The table lists 12 point defects in crystals that contain antimony. For each, it gives the substitution energy, distance to the site's neighbours and change in volume per atom. All values were calculated with MACE-MPA-0 in MACE 0.3.16.

| crystal | crystal structure | defect | substitution energy (eV) | mean distance to neighbours (Å) | change in volume (%) |
|---|---|---|---|---|---|
| Al4SbAsP2 | R3m | Ge-doped, cell of 32 atoms | 0.4 | 2.469 | -1.1 |
| Ga2SbAs | P3m1 | Si-doped, cell of 36 atoms | 1.0 | 2.542 | -0.3 |
| GaIn2SbAs2 | P3m1 | Si-doped, cell of 36 atoms | 1.1 | 2.572 | 0.0 |
| FeSb3 | Im-3 | Bi-doped, cell of 32 atoms | 0.4 | 2.622 | 0.5 |
| Al3GaSbAs2P | Pm | Mg-doped, cell of 32 atoms | 0.3 | 2.627 | 1.1 |
| Al3Ga2SbAs4 | R3m | Cd-doped, cell of 30 atoms | 0.6 | 2.647 | 1.9 |
| ScPtSb | half-Heusler | Ni-doped, cell of 24 atoms | 1.0 | 2.683 | -1.3 |
| Al6Sb3AsP2 | Pmm2 | Cd-doped, cell of 48 atoms | 0.5 | 2.778 | 0.7 |
| Ga2InSb2As | I-4m2 | Cd-doped, cell of 30 atoms | 0.2 | 2.809 | -0.2 |
| K2Mg2SbAs | C2/c | Te-doped, cell of 24 atoms | -0.5 | 2.994 | 1.8 |
| Sn2SbCl | R-3m | Br-doped, cell of 28 atoms | 0.2 | 3.245 | 1.2 |
| ThSbTe | P4/nmm | Ba-doped, cell of 24 atoms | -0.2 | 3.437 | 2.1 |

There is an inverse trend here. Where the distance to the site's neighbours is larger, the substitution energy is mostly lower. An exception is Ni-doped ScPtSb compared with Ge-doped Al4SbAsP2. Its distance to the site's neighbours is larger: 2.683 Å versus 2.469 Å. Its substitution energy is higher: 1.0 eV versus 0.4 eV.

Split the table into two groups. The 8 crystals that contain arsenic have a mean distance to the site's neighbours of 2.680 Å. The rest average 2.997 Å. Ba-doped ThSbTe has the largest distance to the site's neighbours in the table, at 3.437 Å. Ge-doped Al4SbAsP2 has the smallest, at 2.469 Å. All defects here carry no charge. Atoms are exchanged with the pure elements.